### Gallium-doped crystals that contain molybdenum: change in volume per atom, density of states near the Fermi level, distance to the site's neighbours and substitution energy

For 9 gallium-doped crystals that contain molybdenum, change in volume per atom, density of states near the Fermi level, distance to the site's neighbours and substitution energy were calculated with PBEsol, using the unnamed code. The table gives the results.

| crystal | crystal structure | defect | change in volume (%) | DOS within 0.4 eV of the Fermi level (states/eV per atom) | mean distance to neighbours (Å) | substitution energy (eV) |
|---|---|---|---|---|---|---|
| TiNb2MoSi8 | C222 | Ga-doped, cell of 24 atoms | 0.70 | 0.379 | 2.831 | 0.35 |
| TiAl4Mo | Amm2 | Ga-doped, cell of 36 atoms | -0.07 | 0.610 | 2.799 | 0.00 |
| Al5Mo | R-3c | Ga-doped, cell of 48 atoms | 0.00 | 0.259 | 2.789 | 0.23 |
| Mo3Sn | Pm-3n | Ga-doped, cell of 32 atoms | -1.05 | 0.561 | 2.765 | -0.83 |
| InMo6As | Pm-3 | Ga-doped, cell of 32 atoms | -1.14 | 0.518 | 2.738 | -1.52 |
| W2MoSi4Ge2 | Cm | Ga-doped, cell of 27 atoms | 0.58 | 0.201 | 2.657 | 0.55 |
| Pt2MoSi3 | Pmc2_1 | Ga-doped, cell of 24 atoms | 0.51 | 0.201 | 2.624 | 0.31 |
| Mo5Si3 | I4/mcm | Ga-doped, cell of 32 atoms | 0.52 | 0.635 | 2.589 | 0.83 |
| WMoSi2C4 | P3m1 | Ga-doped, cell of 32 atoms | 1.02 | 0.395 | 2.010 | 1.71 |

The change in volume per atom ranges from -1.14 % for Ga-doped InMo6As to 1.02 % for Ga-doped WMoSi2C4. Change in volume per atom and substitution energy tend to rise together. A larger change in volume per atom usually comes with a higher substitution energy. The tendency does not always hold. For Ga-doped TiNb2MoSi8, the change in volume per atom is larger than for Ga-doped Mo5Si3 (0.70 % against 0.52 %), and still its substitution energy is lower (0.35 eV against 0.83 eV). Mean change in volume per atom: 0.67 % for the 5 crystals that contain silicon, -0.56 % for the others.

Each defect is neutral, and its energy counts atoms exchanged with the pure elements.